Below, the table shows the mean nearest-neighbour distance and surface energy of 13 films that contain platinum, as we calculate them with MACE-MPA-0 in MACE 0.3.16.

| crystal | crystal structure | film | mean nearest-neighbour distance (Å) | surface energy (J/m²) |
|---|---|---|---|---|
| ZrPtSi(010) | Pnma | 7.8 Å | 2.538 | 2.1 |
| Zr2ZnPt(110) | P4mm | 4.7 Å | 2.765 | 1.2 |
| Cu5Pt(100) | C2/m | 12.9 Å | 2.594 | 1.3 |
| CoPtSiGe(010) | Pmc2_1 | 18.1 Å | 2.316 | 1.6 |
| PtS2(110) | Pa-3 | 10.3 Å | 2.264 | 0.0 |
| Zr2NiPtSn2(11-20) | R3m | 6.7 Å | 2.637 | 1.5 |
| PtBiTe(001) | P2_13 | 13.5 Å | 2.745 | 0.4 |
| PtIrGe2(100) | Pmn2_1 | 5.5 Å | 2.465 | 1.3 |
| NiPtSi2(010) | Pmn2_1 | 10.7 Å | 2.349 | 1.7 |
| Al2Pt(311) | antifluorite | 14.2 Å | 2.519 | 1.5 |
| MnPt3(111) | Cu3Au type | 20.1 Å | 2.764 | 1.7 |
| Pd2Pt(0001) | P-3m1 | 13.5 Å | 2.790 | 1.5 |
| PtSi(110) | Pnma | 9.1 Å | 2.406 | 1.4 |

Of all the crystals here, ZrPtSi(010) shows the highest surface energy, at 2.1 J/m², while PtS2(110) shows the lowest surface energy, at 0.0 J/m². For this set of crystals, knowing the mean nearest-neighbour distance tells us little about the surface energy. The mean surface energy is 1.7 J/m² for the 4 crystals that contain silicon, compared with 1.2 J/m² for the rest of the table. The mean nearest-neighbour distance is almost the same for PtBiTe(001) (2.745 Å) and MnPt3(111) (2.764 Å). Their surface energies, 0.4 J/m² and 1.7 J/m², are clearly different.